Lattice parameter a and maximum zone-centre phonon frequency without LO shift of 15 crystals with the rock-salt structure, from LDA calculations in SIESTA.

| crystal | a (Å) | max. phonon at Γ, no LO shift (cm⁻¹) |
|---|---|---|
| CdTe | 5.9673 | 95.4 |
| GaAs | 5.2960 | 128.1 |
| ZnS | 4.9960 | 133.4 |
| SnP | 5.5073 | 138.2 |
| HgS | 5.4092 | 173.0 |
| AlAs | 5.2347 | 194.2 |
| HfGe | 5.3277 | 232.7 |
| ZrGe | 5.3807 | 256.0 |
| ZnO | 4.2178 | 261.9 |
| CdO | 4.6500 | 288.7 |
| TiGe | 5.0950 | 306.7 |
| ScN | 4.4331 | 322.1 |
| TaN | 4.3481 | 415.2 |
| VN | 4.0572 | 420.7 |
| ZrC | 4.6475 | 454.3 |

On the whole, the larger the lattice parameter a, the lower the maximum zone-centre phonon frequency without LO shift. Against the trend, ZrGe has a larger lattice parameter a than ZnS, 5.3807 Å against 4.9960 Å, while its maximum zone-centre phonon frequency without LO shift of 256.0 cm⁻¹ is higher than the 133.4 cm⁻¹ of ZnS.